# Work function and density of states near the Fermi level in films that contain niobium, calculated values

The work function and density of states near the Fermi level shown for these 13 films that contain niobium come from LDA calculations run in SIESTA 5.4.2. Relaxation of the crystal structures was done first, with PBEsol.

| crystal | crystal structure | film | work function (eV) | DOS within 0.2 eV of the Fermi level (states/eV per atom) |
|---|---|---|---|---|
| TiNbO4(100) | Cmmm | 9.9 Å | 5.1 | 0.443 |
| Nb2SiAsP2(100) | – | 8 Å, Si at the surface | 4.1 | 0.455 |
| ZrHfNbN3(010) | Imm2 | 4.5 Å | 2.7 | 0.458 |
| Ta5NbN6(10-10) | P-62m | 9.0 Å | 4.7 | 0.483 |
| NbInSi2(11-20) | R3m | 5.2 Å | 4.2 | 0.494 |
| Hf2NbN3(001) | Cmcm | 4.5 Å | 2.8 | 0.498 |
| NbVO4(100) | P-42_1m | 7.0 Å | 5.5 | 0.526 |
| NbGe2(0001) | P6_222 | 4.5 Å | 4.4 | 0.698 |
| TaNbN(100) | P4/nmm | 6.2 Å | 3.4 | 0.803 |
| NbH(001) | I4/mmm | 5.9 Å | 3.6 | 0.988 |
| NbMn(010) | Cmmm | 13.4 Å | 4.3 | 1.175 |
| TiNb(100) | Cmmm | 9.7 Å | 3.2 | 1.410 |
| TiNbGe2(100) | Cmmm | 3.6 Å | 3.6 | 1.428 |

In this table, the work function and the density of states near the Fermi level show no clear relation. Of the crystals listed, TiNbGe2(100) has the highest density of states near the Fermi level, at 1.428 states/eV per atom, and TiNbO4(100) the lowest, at 0.443 states/eV per atom.